**Work function and density of states near the Fermi level for a set of films with (001) faces**

I ran PBE calculations in PySCF for 17 films with (001) faces. The table gives the resulting work function and density of states near the Fermi level for each of them.

```
crystal	crystal structure	film	work function (eV)	DOS within 0.2 eV of the Fermi level (states/eV per atom)
ScSb(001)	rock salt	11.8 Å	4.5	0.17
Ag(001)	fcc	12.4 Å	4.2	0.28
MoSi2(001)	I4/mmm	11.8 Å	4.6	0.34
AlAs(001)	rock salt	10.6 Å	4.9	0.37
NbC(001)	–	9 Å, Nb at the surface	3.7	0.40
HfN(001)	rock salt	9.1 Å	2.1	0.44
VO2(001)	rutile	5.7 Å	5.0	0.48
In(001)	I4/mmm	6.9 Å	4.0	0.58
AgAu2Pt2(001)	–	7 Å, Pt at the surface	5.3	0.68
W(001)	bcc	15.9 Å	4.0	0.76
IrW(001)	Pmma	9.7 Å	5.2	0.84
WGe2(001)	I4/mmm	4.1 Å	4.4	1.18
Ta(001)	bcc	6.6 Å	3.8	1.25
Fe4Ni(001)	–	7 Å, Fe at the surface	3.3	1.27
Fe2NiW2(001)	–	7 Å, W at the surface	4.9	1.48
Pd5Rh2(001)	–	14 Å, Rh at the surface	5.2	2.17
Pd(001)	fcc	7.9 Å	4.8	2.19
```

No crystal in the table has a density of states near the Fermi level above that of Pd(001) (2.19 states/eV per atom) or below that of ScSb(001) (0.17 states/eV per atom). In this table, density of states near the Fermi level and work function are not related in any clear way.